The following table gives the calculated elastic constant C12 and Debye temperature of 10 crystals that contain chlorine. The calculations were carried out with PET-MAD-S 1.6 in UPET.

| crystal | C12 (GPa) | elastic Debye temperature (K) |
|---|---|---|
| RbHgCl3 (cubic perovskite) | 20.8 | 182 |
| KClF2 (R-3m) | 23.1 | 229 |
| Rb2WCl6 (Fm-3m) | 12.8 | 135 |
| Cs2AgAsCl6 (P4/mmm) | 23.8 | 206 |
| Cs2CdPbCl6 (Fm-3m) | 15.9 | 178 |
| Cd2AsCl (R3m) | 41.5 | 169 |
| Cs2LaAgCl6 (Fm-3m) | 16.1 | 162 |
| BaHfNCl (R3m) | 49.5 | 290 |
| Tl2BrCl (R-3m) | 13.1 | 97 |
| RbClF2 (R-3m) | 16.1 | 236 |

The Debye temperature and the elastic constant C12 are broadly related in the same sense, a higher Debye temperature usually going with a higher elastic constant C12. An exception is provided by RbClF2 and Cd2AsCl. The Debye temperature is higher for RbClF2, at 236 K compared with 169 K, yet the elastic constant C12 of RbClF2 is lower, at 16.1 GPa compared with 41.5 GPa. At one end of the range lies BaHfNCl, with an elastic constant C12 of 49.5 GPa, and at the other end lies Rb2WCl6, with an elastic constant C12 of 12.8 GPa.